Each of the 7 elemental crystals below was calculated with r2SCAN+D3(BJ)-ATM in the unnamed code, and the table gives the resulting density and mean nearest-neighbour distance.

| crystal | structure | density (g/cm³) | mean nearest-neighbour distance (Å) |
|---|---|---|---|
| W | bcc | 19.30 | 2.739 |
| Ru | hcp | 12.51 | 2.636 |
| Ag | fcc | 10.49 | 2.891 |
| Mo | bcc | 10.26 | 2.722 |
| Nb | bcc | 8.67 | 2.849 |
| Ti | bcc | 4.70 | 2.802 |
| S | P3_121 | 2.11 | 2.069 |

No crystal here has a mean nearest-neighbour distance above that of Ag, which is 2.891 Å, and none has one below that of S, which is 2.069 Å. The mean nearest-neighbour distances do not follow the densities in any clear way in these data.